For 17 crystals of space group Cmcm, the maximum atomic spin moment and volume per atom given below were calculated with PBEsol in VASP.

| crystal | max. spin moment of an atom (μB) | volume per atom (Å³) |
|---|---|---|
| GdCN2F | 6.791 | 11.8 |
| EuRh2SiAs | 6.451 | 17.0 |
| FePO4 | 3.897 | 10.8 |
| FeAsO4 | 3.811 | 11.6 |
| Fe4O5 | 3.714 | 9.3 |
| NbCrO4 | 2.739 | 12.4 |
| VCrO4 | 2.672 | 11.4 |
| MnSb | 2.567 | 18.3 |
| Fe2CoCu | 2.525 | 11.0 |
| BaCoSO | 2.197 | 18.3 |
| CoRh | 1.720 | 12.2 |
| MgCdNiO3 | 1.191 | 11.3 |
| CaVO3 | 0.989 | 16.5 |
| Ni | 0.638 | 10.9 |
| CeAl2Ni | 0.451 | 17.9 |
| NiHO2 | 0.351 | 7.7 |
| CePt | 0.343 | 22.4 |

The volume per atom ranges from 7.7 Å³ for NiHO2 to 22.4 Å³ for CePt. No consistent trend links the maximum atomic spin moment to the volume per atom here.

The 4 crystals that contain iron have a mean volume per atom of 10.7 Å³, the others one of 14.5 Å³. Although the volume per atom is almost equal for the two crystals (10.8 Å³ for FePO4, 10.9 Å³ for Ni), they differ clearly in maximum atomic spin moment (3.897 μB against 0.638 μB).